## Minimum direct gap, electron affinity and ionisation energy of sheets that contain oxygen

The table lists minimum direct gap, electron affinity and ionisation energy for 8 sheets that contain oxygen, calculated with PBE0@PBE in GPAW. Geometries come from an earlier relaxation with rev-vdW-DF2.

| crystal | form | minimum direct gap (eV) | electron affinity (eV) | ionisation energy (eV) |
|---|---|---|---|---|
| MoO3 | 2 layers | 4.87 | 6.0 | 10.0 |
| WO2 | parallel, O over a hollow | 3.12 | 4.2 | 6.9 |
| CdMoTeO6 | 2 layers | 5.36 | 4.1 | 9.3 |
| GeSnO2 | single layer | 3.67 | 3.4 | 6.6 |
| LiSbO2 | 3 layers | 3.53 | 2.8 | 5.9 |
| PbHClO | 2 layers | 4.56 | 2.4 | 7.0 |
| PbO | 5 layers | 3.59 | 2.2 | 5.2 |
| SnPbO2 | single layer | 4.23 | 1.6 | 5.7 |

Crystals with a higher ionisation energy mostly have a larger electron affinity, with some exceptions. PbHClO and GeSnO2 go against this: PbHClO has the higher ionisation energy (7.0 eV against 6.6 eV) but the smaller electron affinity (2.4 eV against 3.4 eV). Crystals that contain lead (3 of them) average 6.0 eV in ionisation energy. The others average 7.7 eV. MoO3 has the highest ionisation energy at 10.0 eV. PbO has the lowest ionisation energy at 5.2 eV. For WO2 and PbHClO, ionisation energy nearly matches (6.9 eV vs 7.0 eV), but electron affinity does not (4.2 eV vs 2.4 eV).